Results for crystals of space group P4/nbm: formation energy, mean nearest-neighbour distance and band gap

The formation energy, mean nearest-neighbour distance and band gap of 8 crystals of space group P4/nbm were computed in the unnamed code at the r2SCAN level and are listed here. The mean atomic mass comes from the chemical formula, not from the calculations.

```
crystal    formation energy (eV/atom)  mean atomic mass (u)  mean nearest-neighbour distance (Å)  band gap (eV)
SrAlGaSe4                     −1.3529                  71.5                               2.5277            2.3
Ta4BC                         −0.3929                 124.4                               2.4389            0.0
SrAlGaS4                      −1.5438                  44.7                               2.3895            3.1
NiPdB                         −0.1333                  58.6                               2.1228            0.0
YNbO4                         −3.4616                  41.0                               1.9624            4.1
ZrGeO4                        −2.7633                  38.0                               1.8538            4.1
BiVO4                         −2.0614                  54.0                               1.8516            1.6
ZrSiO4                        −3.2936                  30.6                               1.7507            3.8
```

- SrAlGaSe4 has the largest mean nearest-neighbour distance, 2.5277 Å, while ZrSiO4 has the smallest, 1.7507 Å.
- Where the mean nearest-neighbour distance is larger, the mean atomic mass is usually higher too.
- Compare YNbO4 with BiVO4: the mean nearest-neighbour distance is 1.9624 Å against 1.8516 Å, while the mean atomic mass is 41.0 u against 54.0 u, so YNbO4 has the lower mean atomic mass despite the larger mean nearest-neighbour distance.